Data on change in volume per atom and distance to the site's neighbours for scandium-doped crystals

The table below holds the change in volume per atom and distance to the site's neighbours of 15 scandium-doped crystals, obtained from CHGNet 0.3.0 calculations performed in the chgnet package.

```
crystal,crystal structure,defect,change in volume (%),mean distance to neighbours (Å)
TaNb3Al4O16,Immm,"Sc-doped, cell of 24 atoms",3.833,2.10
Li5TiAs2N,P4/mmm,"Sc-doped, cell of 36 atoms",2.436,2.15
TiPtSn,half-Heusler,"Sc-doped, cell of 24 atoms",1.317,2.76
TiZnO3,R-3,"Sc-doped, cell of 40 atoms",1.020,2.11
TaAl3,I4/mmm,"Sc-doped, cell of 36 atoms",0.894,2.92
Li2HfWO6,R3,"Sc-doped, cell of 40 atoms",0.287,2.12
HfV2,cubic Laves,"Sc-doped, cell of 24 atoms",0.036,3.07
SrHf2PbO6,I-42m,"Sc-doped, cell of 40 atoms",-0.046,2.12
ZrTiSi4,P2_1/m,"Sc-doped, cell of 24 atoms",-0.121,2.83
CaPdF6,R-3,"Sc-doped, cell of 32 atoms",-0.692,2.07
HfWO4,Cmmm,"Sc-doped, cell of 24 atoms",-0.981,2.12
LaYO3,P-3m1,"Sc-doped, cell of 30 atoms",-1.138,2.54
SrCeO3,P3m1,"Sc-doped, cell of 30 atoms",-1.972,2.26
ZrMnF6,Fm-3m,"Sc-doped, cell of 32 atoms",-2.511,2.06
SrH2,fluorite,"Sc-doped, cell of 48 atoms",-2.891,2.15
```

Knowing the distance to the site's neighbours of a crystal in this table says little about its change in volume per atom. Among these crystals, the distance to the site's neighbours of Sc-doped HfV2 is largest, at 3.07 Å. That of Sc-doped ZrMnF6 is smallest, at 2.06 Å.